### Minimum direct gap and electron affinity of films that contain nitrogen

Below are 15 films that contain nitrogen. The minimum direct gap and electron affinity shown for them are PBE results from GPAW. The atoms were not relaxed in these runs. That step had been done before, with r2SCAN.

```
crystal,crystal structure,film,minimum direct gap (eV),electron affinity (eV)
InN(10-10),wurtzite,12.4 Å,0.27,4.831
SiGeSnN4(010),P2_1/m,6.3 Å,0.70,5.012
MgGeN2(11-20),R3m,9.6 Å,0.77,4.063
In3AsPN(010),Cm,8.1 Å,0.97,4.135
InAlN2(010),Pna2_1,10.0 Å,1.27,4.189
Sn3N4(0001),P6_3/m,3.4 Å,1.51,4.463
AlGa3P2N2(010),Cm,8.8 Å,1.56,3.922
Al3AsPN(11-20),P3m1,3.7 Å,1.65,3.696
ScN(110),zinc blende,10.3 Å,1.83,2.056
GaN(110),zinc blende,6.4 Å,1.83,4.060
TaNO(001),P2_1/c,7.7 Å,1.93,5.024
AlGa2N3(100),Imm2,6.3 Å,2.10,3.761
AlN(110),zinc blende,6.2 Å,2.76,3.127
BN(110),zinc blende,5.1 Å,3.28,3.793
NaCNO(11-20),R3m,5.2 Å,4.46,1.426
```

The electron affinity and the minimum direct gap tend to go opposite ways. A larger electron affinity usually comes with a smaller minimum direct gap. There can be exceptions. Compare TaNO(001) with MgGeN2(11-20). The electron affinity is 5.024 eV for TaNO(001) and 4.063 eV for MgGeN2(11-20). The minimum direct gap is 1.93 eV for TaNO(001) and 0.77 eV for MgGeN2(11-20). So here the trend breaks, since the minimum direct gap of TaNO(001) is larger. Group the crystals. The 3 that contain indium have a mean minimum direct gap of 0.84 eV. The remaining ones have a mean of 2.03 eV.